The table lists the band gap and ionisation energy of 17 films that contain magnesium, calculated with r2SCAN in VASP 6.6.1. The structures used here are those relaxed with PBEsol.

| crystal | crystal structure | film | band gap (eV) | ionisation energy (eV) |
|---|---|---|---|---|
| Mg4ZnO5(100) | – | 13 Å, Mg at the surface | 0.5 | 4.4 |
| Mg3NiC4(010) | Immm | 4.3 Å | 0.7 | 4.0 |
| MgCd3S4(010) | P2_1/m | 7.6 Å | 0.9 | 5.4 |
| MgGeAs2(110) | I-42d | 8.4 Å | 1.0 | 5.4 |
| CaMg2Bi2(0001) | P-3m1 | 7.6 Å | 1.3 | 4.0 |
| Mg3P2(11-20) | P-3m1 | 12.4 Å | 1.4 | 4.5 |
| Mg3Zn2O5(001) | Immm | 7.5 Å | 1.4 | 4.2 |
| Mg2ZnHg2Te5(010) | Cm | 9.0 Å | 1.8 | 5.6 |
| MgO(110) | rock salt | 4.5 Å | 1.8 | 4.6 |
| MgZn3O4(010) | Cm | 6.5 Å | 2.3 | 6.1 |
| Mg3Te2S(11-20) | P3m1 | 8.7 Å | 3.0 | 6.1 |
| MgS(10-10) | P6_3mc | 10.4 Å | 3.1 | 6.3 |
| MgTe(11-20) | wurtzite | 11.4 Å | 3.3 | 6.2 |
| MgGeO3(0001) | R-3 | 4.6 Å | 4.0 | 5.3 |
| La2MgHfO6(11-20) | – | 11 Å, O at the surface | 4.3 | 6.1 |
| NaMgF3(100) | Pnma | 8.2 Å | 6.8 | 8.5 |
| MgF2(001) | rutile | 7.6 Å | 6.9 | 8.2 |

The band gap and the ionisation energy tend to rise together. An exception: MgGeO3(0001), with a larger band gap than MgZn3O4(010) (4.0 eV against 2.3 eV), has an ionisation energy of 5.3 eV, which is lower than the 6.1 eV of MgZn3O4(010). Highest value of band gap: MgF2(001), 6.9 eV. Lowest value: Mg4ZnO5(100), 0.5 eV.